# Table of birefringence and electronic permittivity for crystals of space group P3m1

For 19 crystals of space group P3m1, the birefringence and electronic permittivity were calculated with PBE using VASP, and the results are given below.

| crystal | birefringence, extraordinary less ordinary index | electronic relative permittivity |
|---|---|---|
| Al3As2P | -0.0033 | 9.04 |
| Al5GaP6 | -0.0118 | 8.53 |
| ScAlGaN3 | -0.0424 | 8.05 |
| ScBN2 | -0.1685 | 7.62 |
| Si7SnC8 | 0.0905 | 7.49 |
| Si5GeC6 | 0.0516 | 7.25 |
| Mg2PI | -0.0550 | 6.52 |
| YAl2GaN4 | -0.1132 | 5.95 |
| YAl3Ga2N6 | -0.0639 | 5.75 |
| ZrHfSiO6 | 0.0361 | 5.53 |
| AlGaB2N4 | 0.0328 | 5.19 |
| GaAlN2 | 0.0384 | 5.16 |
| AlBN2 | -0.0090 | 4.90 |
| LuScO3 | -0.0719 | 4.70 |
| LaAlO3 | -0.1115 | 4.48 |
| Mg2SeS | 0.0084 | 4.34 |
| ZnBeO2 | 0.0533 | 3.85 |
| K3CrAgSeO8 | -0.0500 | 3.27 |
| KTiTlF6 | -0.0342 | 2.65 |

When the crystals are ordered by birefringence, the values of the electronic permittivity show no clear trend.